Summary of outward shift of the neighbours, defect formation energy and gap between filled and empty levels for point defects in crystals that contain strontium

We calculated the outward shift of the neighbours, defect formation energy and gap between filled and empty levels of 9 point defects in crystals that contain strontium with PBE, using GPAW, and the results are given below.

```
crystal    crystal structure                                               defect  mean outward shift of neighbours (Å)  defect formation energy (eV)  gap between filled and empty levels (eV)
SrCaBr4                 R-3m                         Ca vacancy, cell of 23 atoms                                 0.135                         7.576                                     0.000
Sr2ZrSnO6               I4/m                         Sr vacancy, cell of 29 atoms                                 0.133                         8.686                                     0.000
SrGe2              CdI2 type                         Sr vacancy, cell of 26 atoms                                -0.020                         2.513                                     0.000
SrCaGe                  Pnma                         Ge vacancy, cell of 23 atoms                                 0.048                         2.957                                     0.018
SrI2                    Pnma            I vacancy (3-fold site), cell of 23 atoms                                -0.066                         0.775                                     0.307
BaSr3F8                Pm-3m                          F vacancy, cell of 23 atoms                                 0.003                         6.432                                     0.340
BaSrF4                Pmn2_1  F vacancy (next to 1 Ba and 2 Sr), cell of 23 atoms                                 0.051                         6.278                                     0.557
BaSrH4                P4/mmm                  Sr-on-Ba antisite, cell of 24 atoms                                -0.086                        -0.140                                     0.803
SrCaTeS                  R3m                   S-on-Te antisite, cell of 28 atoms                                -0.165                        -0.814                                     1.749
```

Of all entries, the outward shift of the neighbours was largest for the Ca vacancy in SrCaBr4 (0.135 Å) and smallest for the S-on-Te antisite in SrCaTeS (-0.165 Å). A higher defect formation energy tended to go with a larger outward shift of the neighbours. One exception was the Sr vacancy in Sr2ZrSnO6: its defect formation energy was higher than that of the Ca vacancy in SrCaBr4 (8.686 eV against 7.576 eV), yet its outward shift of the neighbours was smaller (0.133 Å against 0.135 Å).

Energies were computed for neutral defects, with the pure elements as the reference for exchanged atoms.